## Surface energy, work function, density of states near the Fermi level and mean nearest-neighbour distance calculated for films with (010) faces that contain nitrogen

In this example, 7 films with (010) faces that contain nitrogen are compared. Their surface energy, work function, density of states near the Fermi level and mean nearest-neighbour distance were calculated with PBE, using Quantum ESPRESSO 7.5.

| crystal | crystal structure | film | surface energy (J/m²) | work function (eV) | DOS within 0.2 eV of the Fermi level (states/eV per atom) | mean nearest-neighbour distance (Å) |
|---|---|---|---|---|---|---|
| TiVWN3(010) | Amm2 | 5.7 Å | 2.74 | 4.1 | 0.584 | 2.023 |
| WMo3N2(010) | Imm2 | 6.4 Å | 2.04 | 3.9 | 0.749 | 2.081 |
| ZrTi3N4(010) | C2/m | 6.1 Å | 2.61 | 3.1 | 0.514 | 2.016 |
| Ca2WN2(010) | C2/m | 7.8 Å | 0.78 | 3.1 | 0.444 | 2.117 |
| Ti5CN4(010) | Immm | 8.5 Å | 1.31 | 3.1 | 0.389 | 2.045 |
| HfTi2CN2(010) | Immm | 4.4 Å | 1.47 | 2.7 | 0.467 | 2.120 |
| ZrTiN2(010) | Pmmn | 8.9 Å | 1.28 | 2.4 | 0.445 | 2.127 |

The smallest work function in this set, 2.4 eV, belongs to ZrTiN2(010), and the largest work function, 4.1 eV, belongs to TiVWN3(010). In general, the mean nearest-neighbour distance tends to be smaller where the work function is larger. This is a tendency, not a strict rule. An exception to this tendency is formed by WMo3N2(010) and ZrTi3N4(010). The work function of WMo3N2(010) is larger (3.9 eV against 3.1 eV), yet its mean nearest-neighbour distance (2.081 Å) is larger than that of ZrTi3N4(010) (2.016 Å). For the 3 crystals that contain tungsten, the work function averages 3.7 eV. The remaining crystals average 2.8 eV.